Computed basal-plane Drude plasma energy, product of resistivity and mean free path, volume per atom and degree of spin polarisation near the Fermi level for a set of crystals of space group P-6m2

The table below lists the basal-plane Drude plasma energy, product of resistivity and mean free path, volume per atom and degree of spin polarisation near the Fermi level of 11 crystals of space group P-6m2, calculated with PBE in VASP 6.6.1.

| crystal | basal-plane Drude plasma energy (eV) | resistivity × mean free path (×10⁻¹⁶ Ω m²) | volume per atom (Å³) | degree of spin polarisation (%) |
|---|---|---|---|---|
| Ti2TaN3 | 3.48 | 13.93 | 10.27 | 0.68 |
| TiCo2Ag | 4.69 | 9.73 | 14.01 | 8.39 |
| AlCo2Ag | 4.74 | 11.60 | 13.35 | 52.06 |
| Mn2CoPd | 5.06 | 10.98 | 13.91 | 16.10 |
| NiCuIr2 | 5.88 | 7.33 | 13.32 | 15.11 |
| FeNi3 | 5.97 | 6.82 | 11.07 | 69.56 |
| InCo2Sb | 5.97 | 9.74 | 17.53 | 33.86 |
| Co3Cu | 5.99 | 7.53 | 11.13 | 68.15 |
| Co2NiRu | 6.05 | 5.86 | 11.76 | 46.11 |
| MnCo3 | 6.09 | 5.66 | 10.70 | 20.91 |
| Ni3Pt | 6.24 | 5.29 | 12.46 | 81.14 |

In terms of product of resistivity and mean free path, the extremes are Ti2TaN3 (13.93 ×10⁻¹⁶ Ω m²) and Ni3Pt (5.29 ×10⁻¹⁶ Ω m²). On the whole, the basal-plane Drude plasma energy tends to fall as the product of resistivity and mean free path rises. The tendency does not hold for Mn2CoPd and TiCo2Ag. The product of resistivity and mean free path is 10.98 ×10⁻¹⁶ Ω m² for Mn2CoPd and 9.73 ×10⁻¹⁶ Ω m² for TiCo2Ag, while the basal-plane Drude plasma energy is 5.06 eV and 4.69 eV respectively, so the basal-plane Drude plasma energy of Mn2CoPd is higher. The 4 crystals that contain nickel have a mean product of resistivity and mean free path of 6.33 ×10⁻¹⁶ Ω m², compared with 9.88 ×10⁻¹⁶ Ω m² for the rest. TiCo2Ag and InCo2Sb have almost the same product of resistivity and mean free path (9.73 ×10⁻¹⁶ Ω m² and 9.74 ×10⁻¹⁶ Ω m²) but clearly different values of basal-plane Drude plasma energy (4.69 eV and 5.97 eV).